Crystals that contain rubidium, calculated volume per atom, band gap and elastic constant C11

This record gives calculated volume per atom, band gap and elastic constant C11 for 6 crystals that contain rubidium. The calculations were run in Quantum ESPRESSO with LDA.

```
crystal                     volume per atom (Å³)  band gap (eV)  C11 (GPa)
RbF (rock salt)                             20.4           5.67       82.9
RbGaF4 (I-4m2)                              15.8           5.40       62.2
RbCaCl3 (cubic perovskite)                  28.4           4.82       75.9
Rb2Te (antifluorite)                        47.0           1.81       23.4
RbC8 (P6/mmm)                               12.8           0.00      638.1
RbAgF3 (cubic perovskite)                   15.5           0.00      132.6
```

The highest elastic constant C11 in the table belonged to RbC8, at 638.1 GPa, and the lowest to Rb2Te, at 23.4 GPa. In most cases, the crystals with the larger volume per atom showed the lower elastic constant C11. Against the tendency, RbF shows a larger volume per atom than RbGaF4 (20.4 Å³ vs. 15.8 Å³), while its elastic constant C11 is higher (82.9 GPa vs. 62.2 GPa). It was taken into account that LDA usually underestimates volumes slightly, which makes densities slightly too high.